A table of minimum optical phonon frequency and Young's modulus for crystals of space group Cm

Below are calculated values of the minimum optical phonon frequency and Young's modulus for 18 crystals of space group Cm, obtained with PET-OMAD-S in UPET. The column of mean atomic masses is derived from the formulas, not from the calculations.

```
crystal,mean atomic mass (u),min. optical phonon at Γ (cm⁻¹),Young's modulus (GPa)
AlB5As3N3,29,177,266
Y3Sc4N7,39,146,324
Nb2MoSi4Ge2,60,137,280
Zr2HfN3,67,126,361
LuScIn2N4,63,121,284
Si2GeSnC2,45,115,182
YGa4InN6,47,83,167
Al4AsP3,34,83,104
YAl2In3N6,48,82,148
WSiSn,110,75,288
Ge3SnS4,58,66,56
Si3Ge7C2,51,58,131
Ge3SnSe4,82,58,62
LaY3Pt4Bi4,168,56,111
Sn4Se3S5,73,54,62
Ga3B3Sb4As2,73,52,111
In2Sb2Te5Se,119,37,43
ZnCd6Te6Se,113,31,40
```

On the whole, crystals with a higher minimum optical phonon frequency also tend to have a higher Young's modulus, although the trend is not without exceptions. A counterexample is Ge3SnS4, whose minimum optical phonon frequency (66 cm⁻¹) is higher than that of Ga3B3Sb4As2 (52 cm⁻¹) but whose Young's modulus (56 GPa) is lower than the value for Ga3B3Sb4As2 (111 GPa). Zr2HfN3 stands out with the highest Young's modulus, 361 GPa, whereas the lowest value, 40 GPa, is found for ZnCd6Te6Se.